# The static permittivity, shear modulus and volume per atom of crystals of space group C2 that contain oxygen, as calculated

For 8 crystals of space group C2 that contain oxygen, I calculated the static permittivity, shear modulus and volume per atom with PBE in VASP, and the results are in the table below.

```
crystal        static relative permittivity  shear modulus (GPa)  volume per atom (Å³)
ScInGe2O7                             15.03                   50                13.171
Mg2Se3C2O3                             7.92                    7                20.565
Na2AlInSi4O12                          7.86                   61                11.240
Ti2GeO6                                7.31                   15                18.203
Si2SnO6                                5.69                   24                14.885
Si2GeO6                                5.13                   36                13.654
HfSi2O6                                4.83                   23                16.201
SiO2                                   3.45                   21                17.506
```

Ranking by volume per atom gives the same list as ranking by shear modulus, only turned upside down. A mean volume per atom of 14.697 Å³ holds for the 5 crystals that contain silicon, compared with 17.313 Å³ for the others. The largest volume per atom belongs to Mg2Se3C2O3 (20.565 Å³), while Na2AlInSi4O12 has the smallest (11.240 Å³).